**Lattice parameter c and lattice parameter b for a set of crystals of space group C222 that contain arsenic**

Given below are lattice parameter c and lattice parameter b of 15 crystals of space group C222 that contain arsenic, as calculated with GFN1-xTB using tblite 0.8.0.

| crystal | c (Å) | b (Å) |
|---|---|---|
| B6SbAsP4 | 4.69 | 14.0339 |
| Al4Ga2As4PN | 5.48 | 16.1044 |
| Al6AsP5 | 5.56 | 16.6570 |
| Al3AsP2 | 5.55 | 16.6653 |
| Al4GaInAs6 | 5.70 | 16.7255 |
| Al6SbAsP4 | 5.61 | 16.7381 |
| Al2Ga4As5P | 5.69 | 16.9878 |
| Al4Ga2SbAs4P | 5.68 | 16.9931 |
| GaAlAs2 | 5.67 | 17.0410 |
| Ga3AsP2 | 5.68 | 17.0466 |
| Al2Ga3InAs6 | 5.73 | 17.0987 |
| AlGa2As3 | 5.70 | 17.1110 |
| AlGa5As6 | 5.74 | 17.2115 |
| AlGaIn4As2P4 | 5.87 | 17.3970 |
| In6AsP5 | 5.99 | 17.9523 |

A larger lattice parameter b mostly goes with a larger lattice parameter c here. The trend is not followed by GaAlAs2 and Al4GaInAs6. The lattice parameter b of GaAlAs2 is larger (17.0410 Å, against 16.7255 Å for Al4GaInAs6), while the lattice parameter c of GaAlAs2, at 5.67 Å, is smaller than the 5.70 Å of Al4GaInAs6.

The lattice parameter b ranges from 14.0339 Å for B6SbAsP4 to 17.9523 Å for In6AsP5. A mean lattice parameter b of 15.9217 Å is found for the 3 crystals that contain antimony, against 16.9998 Å for the rest.

Calculations of this kind do not show whether all of these crystals can be made. Some exist only on paper.